# Basal-plane phonon-limited resistivity at 300 K and density of states near the Fermi level of crystals of space group R-3m

We calculate the basal-plane phonon-limited resistivity at 300 K and density of states near the Fermi level of 13 crystals of space group R-3m with r2SCAN, using the unnamed plane-wave code, and collect the results in the table below.

<table>
<tr><th>crystal</th><th>basal-plane phonon-limited resistivity at 300 K (μΩ cm)</th><th>DOS within 0.2 eV of the Fermi level (states/eV per atom)</th></tr>
<tr><td>ZrVC2</td><td>72.72</td><td>0.44</td></tr>
<tr><td>Sc2TeSe</td><td>55.48</td><td>0.56</td></tr>
<tr><td>Hf2Al3Rh</td><td>33.19</td><td>0.67</td></tr>
<tr><td>V2GaC</td><td>24.60</td><td>0.61</td></tr>
<tr><td>TaNbC2</td><td>23.13</td><td>0.33</td></tr>
<tr><td>TaSiC2</td><td>21.86</td><td>0.24</td></tr>
<tr><td>LaHfN2</td><td>18.62</td><td>0.26</td></tr>
<tr><td>TiTaC2</td><td>16.01</td><td>0.28</td></tr>
<tr><td>Hf2AlC</td><td>12.78</td><td>0.26</td></tr>
<tr><td>YHfN2</td><td>12.78</td><td>0.21</td></tr>
<tr><td>Ti2GaC</td><td>11.77</td><td>0.31</td></tr>
<tr><td>ScHfN2</td><td>10.86</td><td>0.22</td></tr>
<tr><td>AlAg</td><td>6.45</td><td>0.29</td></tr>
</table>

The highest basal-plane phonon-limited resistivity at 300 K belongs to ZrVC2, with 72.72 μΩ cm. At the other end, the basal-plane phonon-limited resistivity at 300 K of AlAg is lowest, with 6.45 μΩ cm. Crystals with a higher density of states near the Fermi level tend to have a higher basal-plane phonon-limited resistivity at 300 K as well, although the trend is not strict.

Ti2GaC departs from this trend: its density of states near the Fermi level is higher than that of TaSiC2 (0.31 states/eV per atom against 0.24 states/eV per atom), yet its basal-plane phonon-limited resistivity at 300 K is lower (11.77 μΩ cm against 21.86 μΩ cm). In the series ScHfN2 10.86 μΩ cm, YHfN2 12.78 μΩ cm, LaHfN2 18.62 μΩ cm, where only one element moves down its group, the basal-plane phonon-limited resistivity at 300 K rises at every step.